## Table of effective electron mass, minimum direct gap and formation energy for crystals that contain aluminium

The values below were calculated, not measured. They cover effective electron mass, minimum direct gap and formation energy for 13 crystals that contain aluminium and were obtained with PBEsol in VASP 6.6.1. The mean atomic mass came from the formula, not from the calculations. The calculations did not settle whether all of these crystals can be made, and some have never been made.

| crystal | electron mass (mₑ) | minimum direct gap (eV) | mean atomic mass (u) | formation energy (eV/atom) |
|---|---|---|---|---|
| Sr2NbAlO6 (I4/m) | 0.86 | 3.05 | 39 | -3.1465 |
| BaZrAl2O6 (P2_1/m) | 0.66 | 2.63 | 38 | -2.9386 |
| AlCuF4 (Cmmm) | 0.65 | 0.57 | 28 | -2.5558 |
| LaAlO3 (I4/mcm) | 0.54 | 3.56 | 43 | -3.4543 |
| BaAlGaO3F2 (P-62c) | 0.40 | 4.05 | 40 | -2.9562 |
| MgAl2Se4 (spinel) | 0.35 | 1.77 | 56 | -0.9561 |
| LaLu2AlO6 (I4/m) | 0.34 | 2.28 | 61 | -2.9796 |
| Y2AlN3 (R3) | 0.31 | 2.46 | 41 | -1.4706 |
| ScAl3In2N6 (P31m) | 0.30 | 2.29 | 37 | -0.9576 |
| ZnAl2GeO6 (I4/m) | 0.29 | 1.02 | 29 | -1.6386 |
| AlBiO3 (I4/mcm) | 0.21 | 1.67 | 57 | -2.1854 |
| YAlGaN3 (I4mm) | 0.14 | 0.76 | 38 | -0.9315 |
| AlGa3InAs4P (Cm) | 0.05 | 0.52 | 68 | -0.3191 |

Where the formation energy was higher, the effective electron mass was mostly smaller. MgAl2Se4 and AlBiO3 did not fit the tendency. MgAl2Se4 had the higher formation energy, -0.9561 eV/atom against -2.1854 eV/atom, and still the larger effective electron mass, 0.35 mₑ against 0.21 mₑ. Crystals that contain gallium, 3 in all, averaged 0.20 mₑ in effective electron mass, against 0.45 mₑ for the remaining ones. The effective electron mass ranged from 0.05 mₑ for AlGa3InAs4P to 0.86 mₑ for Sr2NbAlO6.